## Survey of sheets that contain selenium: band gap and mean nearest-neighbour distance

For 8 sheets that contain selenium, the band gap and mean nearest-neighbour distance were calculated with PBEsol, using GPAW. The table collects the results.

| crystal | band gap (eV) | mean nearest-neighbour distance (Å) |
|---|---|---|
| Zr2TiSnSe3S5 | 0.000 | 2.505 |
| NbW3Se2S6 | 0.000 | 2.425 |
| NbMoTe2Se2 | 0.000 | 2.617 |
| GaSb3Te2Se3S | 0.213 | 2.705 |
| GeSn3Se4S4 | 0.580 | 2.542 |
| Pb4Te3Se | 0.905 | 2.933 |
| W2Mo2Te5Se3 | 1.288 | 2.595 |
| AlGa5Se5S | 2.251 | 2.414 |

Knowing the band gap of a crystal here says little about its mean nearest-neighbour distance.